We calculated the Fermi velocities of 9 crystals that contain aluminium with LDA, using ABINIT 10.8.3, and collect the results in the table below. Prior to these calculations, the crystal structures were relaxed with PBEsol. The mean atomic mass is included for reference and is fixed by the formula, independent of the calculations.

```
crystal	mean atomic mass (u)	mean Fermi velocity (×10⁵ m/s)
Al3Ni (R-3m)	34.9	6.798
Al2CoAg (P4/mmm)	55.2	4.923
HfAl (Cmcm)	102.7	4.616
Al3Ag (R-3m)	47.2	11.121
AlAuO2 (R3m)	64.0	1.000
AlCuO2 (R3m)	30.6	1.152
Al3Cu (R-3m)	36.1	11.266
Al2Cu (P4/mmm)	39.2	10.129
Al2CoCu (P4/mmm)	44.1	4.440
```

Within this set, the mean atomic mass and the Fermi velocity show no clear relation to each other. Among the crystals considered, Al3Cu has the highest Fermi velocity (11.266 ×10⁵ m/s), whereas AlAuO2 has the lowest Fermi velocity (1.000 ×10⁵ m/s).